# Minimum direct gaps of crystals of four elements

Calculations with HLE17 in VASP give the minimum direct gaps of the 10 crystals of four elements listed here. Before these calculations, the structures were relaxed with a different method, PBEsol. Unlike the other columns, the mean atomic mass is not calculated but taken from the formula of each crystal.

| crystal | structure | minimum direct gap (eV) | mean atomic mass (u) |
|---|---|---|---|
| AlHgSbSe | R3m | 0.5 | 107 |
| MgZn2BeTe4 | P3m1 | 2.4 | 84 |
| MgBeCd2Te4 | P3m1 | 2.0 | 96 |
| Ge3TeSeS | Cm | 0.9 | 76 |
| Pb3TeSeS | P3m1 | 1.2 | 143 |
| Zn3SnSe2S2 | Cmm2 | 2.3 | 67 |
| Sn3TeSeS | P3m1 | 0.3 | 99 |
| MgBeHg2Te4 | P3m1 | 0.8 | 118 |
| MgZn3Se2S2 | Cmm2 | 2.9 | 55 |
| Zn3PbSe2S2 | Cmm2 | 2.5 | 78 |

On the whole, the crystals whose mean atomic mass is higher are those whose minimum direct gap is smaller. Pb3TeSeS and Sn3TeSeS go against this tendency. The mean atomic mass of Pb3TeSeS is higher (143 u against 99 u), while its minimum direct gap is larger: 1.2 eV against 0.3 eV.